**Work function, density of states near the Fermi level and surface energy for a set of films with (010) faces**

The table lists the work function, density of states near the Fermi level and surface energy of 15 films with (010) faces, calculated with PBEsol in Quantum ESPRESSO.

| crystal | crystal structure | film | work function (eV) | DOS within 0.2 eV of the Fermi level (states/eV per atom) | surface energy (J/m²) |
|---|---|---|---|---|---|
| WP2(010) | Cmc2_1 | 22.3 Å | 4.954 | 0.290 | 1.72 |
| Zr4CrN5(010) | Immm | 9.0 Å | 2.627 | 0.313 | 1.42 |
| AlIn3Pt2(010) | Cmmm | 18.8 Å | 4.553 | 0.430 | 1.28 |
| PtIrSiGe(010) | P2_1/m | 5.4 Å | 4.787 | 0.482 | 1.89 |
| TiIrO4(010) | Cmmm | 9.7 Å | 5.800 | 0.509 | 1.01 |
| CuAuSn2(010) | Imm2 | 10.5 Å | 4.523 | 0.519 | 1.19 |
| Zn4Ni3Ag(010) | Cmmm | 6.0 Å | 4.569 | 0.531 | 2.02 |
| BaSrRh4Ge4(010) | C2/m | 8.4 Å | 3.902 | 0.538 | 1.33 |
| ReSb4(010) | P-1 | 6.5 Å | 4.284 | 0.555 | 0.57 |
| HfTiW2O8(010) | Cmmm | 3.4 Å | 4.719 | 0.635 | 1.36 |
| TiSi(010) | Cmmm | 12.3 Å | 3.638 | 0.697 | 1.39 |
| CoCuSiGe(010) | Pmc2_1 | 5.7 Å | 4.146 | 0.764 | 1.72 |
| Zr2GaSb(010) | Amm2 | 7.7 Å | 3.982 | 0.934 | 1.85 |
| CoNi2Pt2(010) | Imm2 | 7.2 Å | 5.263 | 1.341 | 2.42 |
| RhWS2O2(010) | Cmmm | 4.0 Å | 5.990 | 1.470 | 1.46 |

The density of states near the Fermi level does not follow the surface energy in any clear way here.